This brief collects calculated values of Debye temperature and Young's modulus for 13 crystals that contain aluminium. All calculations were done with MACE-MPA-0 in MACE 0.3.16.

\begin{tabular}{lrr}
\hline
crystal & elastic Debye temperature (K) & Young's modulus (GPa) \\
\hline
AlGa2In3P6 (Cm) & 345 & 93.75 \\
Mn2Al (I4/mmm) & 528 & 214.28 \\
BaZrAl2O6 (P4/mmm) & 649 & 272.19 \\
AlGa2InSb3P (Pm) & 240 & 61.83 \\
Al4NiPt (I422) & 381 & 139.57 \\
GaAlSb2 (Pmn2\_1) & 249 & 65.95 \\
Al2Ga2SbN3 (Pm) & 361 & 90.98 \\
Hf2Al3Pd (R-3m) & 389 & 201.93 \\
Al2In2Sb2PN (P3m1) & 242 & 56.91 \\
ZnAlNO (Pca2\_1) & 602 & 191.84 \\
Zr3Ta3Al2C4 (P3m1) & 487 & 283.86 \\
Al2B3As5 (C2) & 393 & 106.76 \\
AlGaBAs3 (C222\_1) & 347 & 95.22 \\
\hline
\end{tabular}

In most cases, a crystal whose Debye temperature is higher also has a higher Young's modulus. Compare ZnAlNO with Zr3Ta3Al2C4: the Debye temperature is 602 K for ZnAlNO and 487 K for Zr3Ta3Al2C4, so ZnAlNO has the higher Debye temperature. Its Young's modulus, however, is lower, 191.84 GPa against 283.86 GPa. At 283.86 GPa, the Young's modulus of Zr3Ta3Al2C4 is the highest in the set. At the other end is Al2In2Sb2PN, with 56.91 GPa. These results say nothing about whether each crystal can actually be made. Some are known only from calculations.